The c-axis phonon-limited electron mobility at 300 K, density, lattice parameter c and elastic constant C33 listed here for 12 crystals of space group P-3m1 are calculated values. We obtained them with PBEsol in Quantum ESPRESSO. Mobilities combine HSE06 bands (VASP) with GGA electron–phonon couplings (Quantum ESPRESSO).

```
crystal  c-axis phonon-limited electron mobility at 300 K (cm²/(V s))  density (g/cm³)  c (Å)  C33 (GPa)
CaMg2N2                                                           387             2.98   6.04      173.2
SrMg2N2                                                           325             3.83   6.32      185.2
Sc2AlN3                                                           575             4.31   7.47      485.4
Li2ZrN2                                                            11             4.44   5.42      204.8
Sc2GaN3                                                           368             5.29   7.49      431.2
Al2GaN3                                                           536             5.29   7.12      616.6
Y2AlN3                                                            450             5.55   7.90      378.2
Zr2SN2                                                            127             5.65   6.37      261.0
Sc2InN3                                                           178             5.89   7.77      384.5
Al2InN3                                                           518             6.02   7.45      530.4
AlGa2N3                                                           643             6.38   7.22      565.1
AlIn2N3                                                          1411             7.45   7.78      423.6
```

The c-axis phonon-limited electron mobility at 300 K ranges from 11 cm²/(V s) for Li2ZrN2 to 1411 cm²/(V s) for AlIn2N3. As a rule, the c-axis phonon-limited electron mobility at 300 K is higher where the elastic constant C33 is higher. This is a tendency, not a strict law. Compare Al2GaN3 with AlIn2N3. Although Al2GaN3 has the higher elastic constant C33 (616.6 GPa, against 423.6 GPa), its c-axis phonon-limited electron mobility at 300 K of 536 cm²/(V s) is lower than the 1411 cm²/(V s) of AlIn2N3. Likewise, the elastic constant C33 of Zr2SN2 (261.0 GPa) is higher than the elastic constant C33 of CaMg2N2 (173.2 GPa), whereas the c-axis phonon-limited electron mobility at 300 K of Zr2SN2 (127 cm²/(V s)) is lower than that of CaMg2N2 (387 cm²/(V s)). Sc2GaN3 (431.2 GPa) and AlIn2N3 (423.6 GPa) are close in elastic constant C33, but their c-axis phonon-limited electron mobilities at 300 K differ clearly, at 368 cm²/(V s) and 1411 cm²/(V s). The c-axis phonon-limited electron mobility at 300 K decreases steadily as one element moves down its group of the periodic table: Sc2AlN3 575 cm²/(V s), Sc2GaN3 368 cm²/(V s), Sc2InN3 178 cm²/(V s).